# Calculated band gaps of crystals that contain caesium

This table collects the band gaps of 6 crystals that contain caesium. The values come from PBE+D3(BJ) calculations carried out in SIESTA. Prior to the calculations, each structure was relaxed using PBE. The mean atomic mass follows directly from each formula and is not a calculated quantity.

```json
[
  {"crystal": "Cs2Au2Br5Cl (Fmm2)", "mean atomic mass (u)": 109.47, "band gap (eV)": 0.73},
  {"crystal": "CsRbSnBr6 (F-43m)", "mean atomic mass (u)": 90.72, "band gap (eV)": 1.32},
  {"crystal": "CsBSe3 (P2_1/c)", "mean atomic mass (u)": 76.13, "band gap (eV)": 1.68},
  {"crystal": "CsRbLu2Se4 (C2/m)", "mean atomic mass (u)": 110.53, "band gap (eV)": 1.94},
  {"crystal": "CsRbLu2Se4 (P1)", "mean atomic mass (u)": 110.53, "band gap (eV)": 1.94},
  {"crystal": "CsRbLu2Se4 (P-1)", "mean atomic mass (u)": 110.53, "band gap (eV)": 1.95}
]
```

At the two ends of the range in band gap stand CsRbLu2Se4 (P-1), with 1.95 eV, and Cs2Au2Br5Cl, with 0.73 eV. Crystals with a larger band gap tend to have a higher mean atomic mass as well. Compare CsBSe3 and Cs2Au2Br5Cl. The band gap is larger for CsBSe3 (1.68 eV) than for Cs2Au2Br5Cl (0.73 eV), while the mean atomic mass is lower for CsBSe3 (76.13 u) than for Cs2Au2Br5Cl (109.47 u). Measured band gaps are usually larger than those obtained with PBE+D3(BJ). Some of these crystals exist only on paper. Calculations of this kind do not show which of them can be made.